## Crystals that contain oxygen and their calculated effective hole mass, formation energy and refractive index

Gathered in the table are 10 crystals that contain oxygen, together with their effective hole mass, formation energy and refractive index as calculated with VASP using PBE+D3(BJ).

| crystal | hole mass (mₑ) | formation energy (eV/atom) | long-wavelength refractive index |
|---|---|---|---|
| Bi3SbBr4O4 (I4mm) | 2.822 | -1.29 | 2.6 |
| SnO2 (CdI2 type) | 2.382 | -1.56 | 2.0 |
| Ag2TeO3 (Pma2) | 1.623 | -0.53 | 2.6 |
| LiS2ClO2 (Imm2) | 1.538 | 0.15 | 1.8 |
| Bi4BrCl3O4 (I4mm) | 1.429 | -1.37 | 2.5 |
| CaMgH4O4 (C2/m) | 1.356 | -1.86 | 1.6 |
| YAlO3 (P3m1) | 1.332 | -3.09 | 2.0 |
| LiNbSe2O7 (Cmcm) | 1.107 | -1.61 | 2.1 |
| LuScI2O2 (P4mm) | 0.628 | -2.83 | 2.3 |
| WMoO4 (Cm) | 0.475 | -1.91 | 3.1 |

Of the crystals in the table, Bi3SbBr4O4 has the largest effective hole mass, at 2.822 mₑ, while WMoO4 has the smallest, at 0.475 mₑ. Taken together, the entries show the effective hole mass growing with the formation energy in most cases, so that a higher formation energy mostly goes with a larger effective hole mass. One pair that goes against it is LiS2ClO2 and Bi3SbBr4O4. Although LiS2ClO2 has the higher formation energy, 0.15 eV/atom compared with -1.29 eV/atom, its effective hole mass of 1.538 mₑ is smaller than the 2.822 mₑ of Bi3SbBr4O4.

Some of the crystals considered here exist only on paper, and calculations of this kind do not reveal whether all of them can be made.